This screening covers 16 point defects in crystals that contain vanadium. For each crystal, the outward shift of the neighbours, maximum shift of a host atom and maximum gap near the Fermi level were computed at the PBE level using VASP 6.6.1.

| crystal | crystal structure | defect | mean outward shift of neighbours (Å) | max. shift of a host atom (Å) | max. gap near the Fermi level (eV) |
|---|---|---|---|---|---|
| VCoSi | half-Heusler | Co-on-V antisite, cell of 24 atoms | 0.0 | 0.02 | 0.2 |
| MgV2O6 | C2/m | O vacancy (3-fold site), cell of 26 atoms | 0.2 | 0.28 | 2.2 |
| VAl3O6 | R3 | V vacancy, cell of 39 atoms | 0.1 | 0.35 | 1.4 |
| NbVO5 | Cm | O vacancy (next to 1 Nb and 2 V), cell of 27 atoms | 0.0 | 2.57 | 1.5 |
| Li3VO4 | Pmn2_1 | Li-on-V antisite, cell of 32 atoms | -0.3 | 1.59 | 2.3 |
| Hf2TiVO8 | P2/m | V-on-Hf antisite, cell of 24 atoms | -0.1 | 0.19 | 1.0 |
| VF2 | P4_2/mnm | V vacancy, cell of 23 atoms | 0.2 | 0.26 | 0.7 |
| Cs3ScV2O8 | P-3m1 | O vacancy (4-fold site), cell of 27 atoms | 0.3 | 0.62 | 2.6 |
| Mg2VBiO6 | Pnma | Bi-on-V antisite, cell of 40 atoms | 0.2 | 0.66 | 1.4 |
| Sr2VCrO6 | Fm-3m | Cr vacancy, cell of 39 atoms | 0.2 | 0.27 | 0.2 |
| LuVO4 | I4_1/a | V vacancy, cell of 23 atoms | 0.2 | 0.29 | 1.2 |
| V2O5 | Pnma | V vacancy (5-fold site), cell of 27 atoms | -1.3 | 1.56 | 1.0 |
| Ti2VGeO8 | Cmm2 | Ge-on-Ti antisite (site 1 of 2), cell of 24 atoms | 0.0 | 0.05 | 0.6 |
| VSbC2 | R3m | Sb-on-V antisite, cell of 28 atoms | 0.2 | 0.20 | 0.8 |
| HfVO4 | Pmn2_1 | V-on-Hf antisite, cell of 24 atoms | -0.1 | 0.32 | 1.0 |
| Hf2VAlO8 | I-4 | V-on-Hf antisite (site 1 of 2), cell of 24 atoms | 0.0 | 0.21 | 1.2 |

In maximum shift of a host atom, the Li-on-V antisite in Li3VO4 and the V vacancy in V2O5 are almost the same, with 1.59 Å and 1.56 Å. In maximum gap near the Fermi level, they differ markedly, with 2.3 eV and 1.0 eV. There is a tendency for maximum shift of a host atom and maximum gap near the Fermi level to move in the same direction. Crystals with a larger maximum shift of a host atom mostly show a larger maximum gap near the Fermi level. The V vacancy in V2O5 and the O vacancy in MgV2O6 run against this trend. The V vacancy in V2O5 has the larger maximum shift of a host atom (1.56 Å against 0.28 Å). Yet its maximum gap near the Fermi level is smaller, at 1.0 eV against 2.2 eV. Splitting the table helps here. The 13 crystals that contain oxygen average 1.4 eV in maximum gap near the Fermi level, and the rest average 0.6 eV.